Calculated lattice parameter b and band gap of crystals of space group P2_1/c that contain oxygen

For 7 crystals of space group P2_1/c that contain oxygen, the lattice parameter b and band gap were calculated with LDA in SIESTA. The results are given in the following table.

```
crystal  b (Å)  band gap (eV)
ZrO2     5.197            3.5
TaMoO4   4.965            0.0
Sn3O4    4.851            1.8
ZrHfO4   4.793            3.6
ZrTiO4   4.712            2.1
SnSiO4   4.539            1.9
WO2      4.472            0.0
```

Within this set of crystals, the band gap shows no evident dependence on the lattice parameter b.